Calculated elastic constant C12, shear modulus, elastic constant C33 and elastic constant C44 for crystals that contain cobalt

In this exercise we look at 14 crystals that contain cobalt. Their elastic constant C12, shear modulus, elastic constant C33 and elastic constant C44 were calculated with EAM, using LAMMPS 22 Jul 2025, and are listed in the table.

```
crystal              C12 (GPa)  shear modulus (GPa)  C33 (GPa)  C44 (GPa)
Ta6Co7 (R-3m)            139.6                50.73     286.48      33.48
AlCo2Ag (P-6m2)          108.2                45.97     199.89      39.50
Fe2Co2Ni2PdPt (R3m)      130.3                50.94     271.55      45.26
Co3Ag (P-6m2)            133.2                51.39     257.65      47.79
Fe2CoNi2Pt3 (R3m)        145.3                52.74     275.58      50.74
CoNi4Pd8Pt3 (R3m)        166.6                57.58     294.18      50.93
FeCo4Ni (P3m1)           155.3                59.05     317.50      54.50
Co3Ni4Cu (P3m1)          139.3                69.58     280.49      55.89
Fe4CoNiPt2 (R3m)         171.1                74.47     388.97      62.62
Fe3CoNiPt (P3m1)         157.0                75.20     358.09      65.53
Co2Ni3Cu3 (P4mm)          63.1                66.08     182.40      95.36
Co2Ni3Cu3 (P-4m2)        131.5                72.07     211.69     107.52
CoNi2Cu (I-4m2)          140.9                75.26     222.30     111.80
Fe2Co2Ni (I4mm)          153.9                53.84     187.54     121.27
```

Fe4CoNiPt2 has the highest elastic constant C12 in the table, 171.1 GPa, and Co2Ni3Cu3 (P4mm) the lowest, 63.1 GPa. On the whole, the elastic constant C12 is higher where the elastic constant C33 is higher.

Compare Fe2Co2Ni2PdPt with Fe2Co2Ni. The elastic constant C33 of Fe2Co2Ni2PdPt is higher (271.55 GPa against 187.54 GPa), while its elastic constant C12 is lower (130.3 GPa against 153.9 GPa). Splitting the table, the 4 crystals that contain copper give a mean elastic constant C12 of 118.7 GPa and the remaining ones 146.1 GPa.